The table below lists the maximum gap near the Fermi level, defect formation energy and maximum shift of a host atom of 14 point defects in crystals that contain yttrium, which I calculated with PBEsol in VASP.

| crystal | crystal structure | defect | max. gap near the Fermi level (eV) | defect formation energy (eV) | max. shift of a host atom (Å) |
|---|---|---|---|---|---|
| Y2ScAlO6 | R-3 | Al vacancy, cell of 39 atoms | 4.0 | 12.205 | 0.602 |
| YScNb2O8 | P2 | Nb vacancy (4-fold site), cell of 23 atoms | 2.3 | 16.855 | 0.587 |
| YScO3 | R3c | Y vacancy, cell of 29 atoms | 3.9 | 13.466 | 0.389 |
| YNbO4 | P2/c | Y-on-Nb antisite, cell of 24 atoms | 3.5 | 3.751 | 0.348 |
| Y2O3 | Ia-3 | H interstitial, cell of 41 atoms | 3.5 | 2.061 | 0.307 |
| Y2GaN3 | P3m1 | Y-on-Ga antisite (site 2 of 2), cell of 36 atoms | 1.0 | -3.713 | 0.278 |
| YSc3In2N6 | Pmm2 | Sc vacancy (site 3 of 3), cell of 23 atoms | 1.6 | 9.003 | 0.250 |
| YSc3InN5 | R3m | H interstitial, cell of 31 atoms | 0.4 | 0.640 | 0.145 |
| Y3Sc2InN6 | P2/m | Y vacancy (site 1 of 2), cell of 23 atoms | 0.8 | 9.201 | 0.137 |
| La5YO9 | Cm | O vacancy (site 5 of 9), cell of 29 atoms | 3.0 | 6.723 | 0.111 |
| YSc5N6 | P2/m | N vacancy (site 3 of 4), cell of 23 atoms | 0.3 | 3.569 | 0.108 |
| YScInN3 | I4mm | Sc-on-Y antisite, cell of 30 atoms | 0.6 | -0.369 | 0.088 |
| Y2ScInN4 | R3m | Sc-on-Y antisite (site 2 of 2), cell of 32 atoms | 0.8 | -0.162 | 0.068 |
| YSc2In2N5 | R3m | Sc-on-In antisite (site 1 of 2), cell of 30 atoms | 0.8 | -4.136 | 0.067 |

Of all entries, the Nb vacancy in YScNb2O8 shows the highest defect formation energy (16.855 eV), while the Sc-on-In antisite in YSc2In2N5 shows the lowest defect formation energy (-4.136 eV). The data show a positive link between defect formation energy and maximum shift of a host atom, although some crystals may not follow it. I find that the N vacancy in YSc5N6 and the Y-on-Ga antisite in Y2GaN3 break the tendency. The N vacancy in YSc5N6 has the higher defect formation energy (3.569 eV to -3.713 eV), while its maximum shift of a host atom, 0.108 Å, is smaller than that of the Y-on-Ga antisite in Y2GaN3, 0.278 Å. The Y vacancy in Y3Sc2InN6 and the H interstitial in Y2O3 are a second exception: the Y vacancy in Y3Sc2InN6 has the higher defect formation energy (9.201 eV against 2.061 eV), yet its maximum shift of a host atom of 0.137 Å is smaller than the 0.307 Å of the H interstitial in Y2O3. Taking only the 6 crystals that contain oxygen, I get a mean defect formation energy of 9.177 eV, compared with 1.754 eV for all other entries. Defect energies are given for neutral defects, with atoms exchanged with the pure elements.